Below are the maximum shift of a host atom and defect formation energy for 7 point defects in crystals that contain phosphorus. I obtained every value from rev-vdW-DF2 calculations run in VASP.

| crystal | crystal structure | defect | max. shift of a host atom (Å) | defect formation energy (eV) |
|---|---|---|---|---|
| MnNiP2S6 | C2 | Mn-on-P antisite, cell of 30 atoms | 0.6 | -0.26 |
| PtPBr | P3m1 | Br-on-Pt antisite, cell of 27 atoms | 0.6 | 0.96 |
| MnPS3 | C2/m | S vacancy (site 1 of 2), cell of 29 atoms | 0.3 | 1.24 |
| AlPSe4 | I222 | Se-on-P antisite, cell of 36 atoms | 0.4 | 1.94 |
| NiPO3 | C2/m | O vacancy (site 2 of 2), cell of 29 atoms | 1.3 | 2.11 |
| BP | P-6m2 | B-on-P antisite (site 2 of 2), cell of 36 atoms | 0.1 | 2.28 |
| NiPS3 | C2/m | S-on-Ni antisite, cell of 30 atoms | 0.6 | 2.73 |

I see no clear relation between defect formation energy and maximum shift of a host atom in this table. I find the highest defect formation energy for the S-on-Ni antisite in NiPS3, at 2.73 eV, and the lowest defect formation energy for the Mn-on-P antisite in MnNiP2S6, at -0.26 eV.

The defects are neutral, and their energies are for atoms exchanged with the pure elements.